### Survey of crystals that contain barium: electronic permittivity, transverse speed of sound, Young's modulus and Poisson's ratio

For 9 crystals that contain barium, the electronic permittivity, transverse speed of sound, Young's modulus and Poisson's ratio were calculated with PBEsol, using the unnamed code. The table collects the results.

| crystal | structure | electronic relative permittivity | transverse speed of sound (km/s) | Young's modulus (GPa) | Poisson's ratio |
|---|---|---|---|---|---|
| BaTiO3 | cubic perovskite | 6.727 | 4.34 | 287.9 | 0.23 |
| BaZr2PbO6 | Fm-3m | 5.955 | 3.54 | 228.6 | 0.27 |
| Ba3Ti2SnO9 | P-3m1 | 5.735 | 4.05 | 266.7 | 0.24 |
| BaSnO3 | cubic perovskite | 4.958 | 3.66 | 239.1 | 0.24 |
| Ba4SrO5 | I4/m | 4.226 | 2.58 | 102.3 | 0.28 |
| BaSr3CaO5 | Cm | 3.983 | 3.22 | 132.6 | 0.26 |
| Ba2Cl3F | Pmc2_1 | 3.265 | 1.57 | 29.3 | 0.37 |
| Ba4Cl5F3 | Pm | 3.088 | 1.62 | 31.6 | 0.36 |
| Ba4ClF7 | Pm | 2.606 | 1.39 | 25.8 | 0.35 |

Ba2Cl3F has the highest Poisson's ratio in the table, 0.37, and BaTiO3 has the lowest, at 0.23. As a rule, though not without exceptions, a higher Poisson's ratio goes with a lower transverse speed of sound in this table. BaZr2PbO6 and BaSr3CaO5 go against the tendency. With 0.27 against 0.26, the Poisson's ratio of BaZr2PbO6 is higher, while its transverse speed of sound, 3.54 km/s, is higher than that of BaSr3CaO5, 3.22 km/s. Among the 3 crystals that contain chlorine, the mean Poisson's ratio is 0.36. The other crystals give a mean of 0.25.